Listed here are 11 point defects in crystals that contain oxygen with their gap between filled and empty levels and maximum atomic spin moment, all calculated at the r2SCAN0 level using VASP 6.6.1. The geometries used here come from an earlier relaxation with PBEsol.

```
crystal    crystal structure                                                                       defect  gap between filled and empty levels (eV)  max. spin moment of an atom (μB)
KAlGeO4                 P31c                                                                       25% Si                                      2.36                             0.274
MgZnO2                P4/mmm          Cu-doped, −1.5% biaxial strain in the (001) plane, cell of 32 atoms                                      4.42                             0.763
La2O3                  P-3m1                                            Cu interstitial, cell of 31 atoms                                      1.79                             0.236
Mn2ZnO4             I4_1/amd                                          Mn-on-Zn antisite, cell of 28 atoms                                      3.49                             4.535
ZrHfSi2O8              I-4m2                                                   In-doped, cell of 36 atoms                                      0.00                             0.217
MgO                rock salt                                                   As-doped, cell of 32 atoms                                      0.00                             0.363
ScNbPb2O6               Amm2                                                                      8.33% N                                      2.01                             0.535
WMoO6                   Cmm2                                                                      4.17% N                                      2.40                             0.605
FeSbO4                  Cmmm                          O vacancy (next to 2 Fe and 1 Sb), cell of 23 atoms                                      3.82                             4.325
WO3                     Cmmm  Cu interstitial, +0.75% biaxial strain in the (110) plane, cell of 33 atoms                                      0.00                             0.190
LiO                    P-62m                                            Li interstitial, cell of 37 atoms                                      0.00                             0.194
```

At the top end, the Mn-on-Zn antisite in Mn2ZnO4 reaches a maximum atomic spin moment of 4.535 μB, and at the bottom end the Cu interstitial in WO3 has 0.190 μB. In most cases a crystal with a larger maximum atomic spin moment also has a larger gap between filled and empty levels. Not every pair fits. The Mn-on-Zn antisite in Mn2ZnO4 has a maximum atomic spin moment of 4.535 μB and Cu-doped MgZnO2 one of 0.763 μB, yet the gap between filled and empty levels of the Mn-on-Zn antisite in Mn2ZnO4 (3.49 eV) is smaller than that of Cu-doped MgZnO2 (4.42 eV).